This table contains density of states near the Fermi level and defect formation energy of 9 silver vacancies. The values come from PBE calculations run in SIESTA 5.4.2.

```
crystal,crystal structure,defect,DOS within 0.4 eV of the Fermi level (states/eV per atom),defect formation energy (eV)
Ti6AgAu,Fm-3m,"Ag vacancy, cell of 31 atoms",1.645,2.4
Zr3Ag4Ge2,P-62m,"Ag vacancy (9-fold site), cell of 26 atoms",0.486,-0.1
AgSn2,fluorite,"Ag vacancy, cell of 23 atoms",0.514,0.1
CuAg5Sn2,Pmm2,"Ag vacancy (site 2 of 3), cell of 31 atoms",0.289,0.5
ZnAg3,Cmmm,"Ag vacancy (next to 10 Ag and 2 Zn), cell of 31 atoms",0.264,0.8
In2Ag,I4/mcm,"Ag vacancy, cell of 23 atoms",0.433,0.3
AgO,P4_2/mmc,"Ag vacancy, cell of 31 atoms",0.491,1.2
CaAg2P2,I4/mmm,"Ag vacancy, cell of 24 atoms",0.270,-0.3
Sr2AgAuP2,P-6m2,"Ag vacancy, cell of 23 atoms",0.132,0.5
```

Of all entries, the Ag vacancy in Ti6AgAu shows the highest defect formation energy (2.4 eV) and the Ag vacancy in CaAg2P2 the lowest (-0.3 eV). In this table, density of states near the Fermi level and defect formation energy appear unrelated. Conditions: neutral defects, energies relative to the pure elements as the source and sink of atoms.